## Crystals of space group I4/mmm and their density and maximum zone-centre phonon frequency without LO shift

The table lists the density and maximum zone-centre phonon frequency without LO shift of 6 crystals of space group I4/mmm, as calculated with LDA in Quantum ESPRESSO.

| crystal | density (g/cm³) | max. phonon at Γ, no LO shift (cm⁻¹) |
|---|---|---|
| Li2GeN2 | 2.792 | 974 |
| LiBrF | 3.647 | 492 |
| Cs2HgF4 | 6.231 | 383 |
| Fe2Ni | 9.031 | 317 |
| SrPd2As2 | 7.894 | 222 |
| TiGe3 | 6.875 | 221 |

As a rule, crystals whose maximum zone-centre phonon frequency without LO shift is higher have a lower density. One departure is seen for Fe2Ni, whose maximum zone-centre phonon frequency without LO shift of 317 cm⁻¹ is higher than the 221 cm⁻¹ of TiGe3, while its density of 9.031 g/cm³ is higher than the 6.875 g/cm³ of TiGe3. The density ranges from 2.792 g/cm³ for Li2GeN2 to 9.031 g/cm³ for Fe2Ni.